The table that follows gathers 8 crystals that contain sulfur together with their minimum direct gaps. The values are not measured but calculated, with r2SCAN0 as implemented in VASP. The atomic positions and cell shapes are those obtained by an earlier relaxation with PBE+D3(BJ). Note that only the mean atomic mass is not calculated here: it is determined by the formula.

| crystal | structure | mean atomic mass (u) | minimum direct gap (eV) |
|---|---|---|---|
| SiSeS | P3m1 | 46.37 | 3.15 |
| PtSnSe2S2 | Pm | 89.31 | 1.87 |
| ZrSnSeS3 | P3m1 | 64.18 | 3.00 |
| SnS2 | CdI2 type | 60.94 | 3.57 |
| MoS2 | P6_3/mmc | 53.36 | 3.12 |
| GaInSeS | P-6m2 | 73.89 | 2.44 |
| ZrPtSe2S2 | Pm | 84.73 | 2.21 |
| W2Mo2SeS7 | Pm | 71.91 | 2.77 |

The minimum direct gap ranges from 1.87 eV for PtSnSe2S2 to 3.57 eV for SnS2. Looking down the table, I see that the crystals with a higher mean atomic mass mostly show a smaller minimum direct gap. I note an exception in SnS2 and SiSeS. Although SnS2 has a higher mean atomic mass (60.94 u) than SiSeS (46.37 u), its minimum direct gap of 3.57 eV is larger than the 3.15 eV found for SiSeS.